Calculated mean nearest-neighbour distance, density of states near the Fermi level and surface energy for films that contain zirconium

We calculated the mean nearest-neighbour distance, density of states near the Fermi level and surface energy of 6 films that contain zirconium with r2SCAN+SOC in the unnamed plane-wave code. The table gives the values.

| crystal | crystal structure | film | mean nearest-neighbour distance (Å) | DOS within 0.2 eV of the Fermi level (states/eV per atom) | surface energy (J/m²) |
|---|---|---|---|---|---|
| ZrB2(10-11) | P6/mmm | 8.6 Å | 2.014 | 0.2 | 2.926 |
| ZrN(001) | rock salt | 9.1 Å | 2.206 | 0.5 | 1.617 |
| ZrHfC2(110) | P4/mmm | 7.0 Å | 2.273 | 0.2 | 1.821 |
| Zr2S(11-20) | CdI2 type | 3.5 Å | 2.579 | 1.6 | 1.693 |
| Zr2WSi2(100) | P4/mbm | 6.7 Å | 2.588 | 0.8 | 2.667 |
| Zr2TaGe2(100) | P4/mbm | 6.9 Å | 2.693 | 0.9 | 2.458 |

A higher density of states near the Fermi level tended to go with a larger mean nearest-neighbour distance in this set. Comparing ZrN(001) with ZrHfC2(110) went against the tendency: the density of states near the Fermi level of ZrN(001) was higher (0.5 states/eV per atom against 0.2 states/eV per atom), yet its mean nearest-neighbour distance was smaller (2.206 Å against 2.273 Å). In this set, the mean nearest-neighbour distance was largest for Zr2TaGe2(100), with 2.693 Å, and smallest for ZrB2(10-11), with 2.014 Å.